For 10 crystals of four elements, I ran SevenNet-0 calculations in SevenNet 0.13.0 and collected the formation energy, mean nearest-neighbour distance and density in the table below.

```
crystal,formation energy (eV/atom),mean nearest-neighbour distance (Å),density (g/cm³)
W2MoSiGe5 (C2),-0.116,2.6220,10.422
La3Ge2N3O4 (I-4m2),-1.840,2.1453,7.134
Ba2HfTiO6 (Fm-3m),-3.272,2.2001,7.116
ZrVCN (P3m1),-0.659,2.1841,6.301
ZnSnTeSe (R3m),-0.453,2.7288,5.697
SiGeSnC3 (Cm),0.399,1.9837,5.408
CoNiRuSi6 (P3m1),-0.426,2.3324,5.176
Si6GeSnO16 (C2/m),-2.329,1.8137,4.849
RbKAl2Br8 (Cmmm),-1.356,2.7309,3.354
LiMg5O3F5 (R3m),-3.011,2.0045,2.840
```

Si6GeSnO16 sits at the low end with a mean nearest-neighbour distance of 1.8137 Å, and RbKAl2Br8 at the high end with 2.7309 Å. For this set, knowing the formation energy tells you little about the mean nearest-neighbour distance.